# Point defects in crystals that contain sulfur: substitution energy and gap between filled and empty levels

Using VASP 6.6.1 with r2SCAN, the substitution energy and gap between filled and empty levels were calculated for 8 point defects in crystals that contain sulfur, and the results are collected in the table below.

| crystal | crystal structure | defect | substitution energy (eV) | gap between filled and empty levels (eV) |
|---|---|---|---|---|
| In2S3 | R-3c | As-doped, cell of 30 atoms | 2.2 | 0.18 |
| Mg2Zn4Te3S3 | Cm | Au-doped, cell of 36 atoms | 1.9 | 0.00 |
| ZnS | wurtzite | Pt-doped, cell of 36 atoms | 3.2 | 0.48 |
| Cd3SeS2 | P3m1 | Br-doped, cell of 36 atoms | 0.8 | 0.00 |
| Ga2S3 | Cc | Hg-doped, cell of 40 atoms | 2.6 | 0.09 |
| RuS2 | Pa-3 | N-doped, cell of 24 atoms | 3.3 | 0.00 |
| ZrP2S6 | P4_2/m | C-doped, cell of 36 atoms | 2.8 | 0.00 |
| Cd4SeS3 | Pmm2 | Mn-doped, cell of 32 atoms | −0.6 | 1.25 |

Comparing the gap between filled and empty levels with the substitution energy does not show a clear pattern in this table.

The defects are neutral, and their energies are given for atoms exchanged with the pure elements.